Band gap, effective electron mass, lattice parameter c and minimum optical phonon frequency across crystals of space group C2

This page lists the band gap, effective electron mass, lattice parameter c and minimum optical phonon frequency of 6 crystals of space group C2. I calculated all values with PBEsol in CP2K 2026.2.

| crystal | band gap (eV) | electron mass (mₑ) | c (Å) | min. optical phonon at Γ (cm⁻¹) |
|---|---|---|---|---|
| GeC3O8 | 3.77 | 0.82 | 6.142 | 174.9 |
| Li2ZnSiSe2S2 | 2.07 | 0.22 | 5.330 | 74.0 |
| ZnCu2SiSe2S2 | 0.61 | 0.12 | 5.380 | 68.3 |
| SiGeSe2S2 | 1.38 | 0.53 | 5.560 | 55.3 |
| ZnAg2SiSe2S2 | 0.61 | 0.13 | 5.421 | 47.1 |
| ZnAu2SiSe2S2 | 0.51 | 0.16 | 5.633 | 38.9 |

- Of all entries, GeC3O8 has the highest minimum optical phonon frequency, at 174.9 cm⁻¹, and ZnAu2SiSe2S2 has the lowest, at 38.9 cm⁻¹.
- As a rule, the larger the band gap, the higher the minimum optical phonon frequency, although the trend is not strict.
- One exception is SiGeSe2S2: its band gap is larger than that of ZnCu2SiSe2S2 (1.38 eV against 0.61 eV), yet its minimum optical phonon frequency is lower (55.3 cm⁻¹ against 68.3 cm⁻¹).
- I find a steady drop in minimum optical phonon frequency along ZnCu2SiSe2S2 68.3 cm⁻¹, ZnAg2SiSe2S2 47.1 cm⁻¹, ZnAu2SiSe2S2 38.9 cm⁻¹, as one element moves down its group.

I expect the PBEsol band gaps to be on the small side, since PBEsol usually gives smaller gaps than measurement.